This table covers 13 crystals of space group C2/m. It gives their maximum zone-centre phonon frequency without LO shift and shear modulus, calculated with PET-OMAD-S. The program was UPET. The mean atomic mass is not a calculated result. It follows from the formula.

\begin{tabular}{lrrr}
\hline
crystal & max. phonon at Γ, no LO shift (cm⁻¹) & mean atomic mass (u) & shear modulus (GPa) \\
\hline
In2Au3Sn & 159 & 157 & 9.9 \\
GeSn4PbSe6 & 159 & 102 & 25.8 \\
Al5Tl2 & 340 & 78 & 12.7 \\
VW2Si4Ge2 & 390 & 75 & 148.3 \\
VMoSi4 & 420 & 43 & 148.5 \\
TaMo3N4 & 622 & 66 & 204.2 \\
Hf3Ti4N7 & 643 & 59 & 151.1 \\
Nb4W2C3 & 657 & 86 & 68.8 \\
CoHgPd2O4 & 678 & 67 & 43.5 \\
Ta2NbC3 & 691 & 82 & 149.7 \\
HfTi2MoC4 & 708 & 52 & 156.5 \\
Ta2WC3 & 714 & 97 & 150.9 \\
SiGe4SnN8 & 820 & 39 & 165.5 \\
\hline
\end{tabular}

CoHgPd2O4 and Ta2NbC3 have nearly the same maximum zone-centre phonon frequency without LO shift: 678 cm⁻¹ and 691 cm⁻¹. Their shear modulus differs clearly: 43.5 GPa and 149.7 GPa. In most cases a higher maximum zone-centre phonon frequency without LO shift goes with a higher shear modulus. This is a tendency, not a law. An exception: Ta2NbC3 has a higher maximum zone-centre phonon frequency without LO shift than TaMo3N4 (691 cm⁻¹ against 622 cm⁻¹). Its shear modulus is lower all the same (149.7 GPa against 204.2 GPa). Likewise, the maximum zone-centre phonon frequency without LO shift of CoHgPd2O4, 678 cm⁻¹, is higher than that of VMoSi4, 420 cm⁻¹. The shear modulus of CoHgPd2O4 is lower, however: 43.5 GPa compared with 148.5 GPa. Crystals that contain carbon: 4 entries, mean maximum zone-centre phonon frequency without LO shift 692 cm⁻¹. All others: mean maximum zone-centre phonon frequency without LO shift 470 cm⁻¹.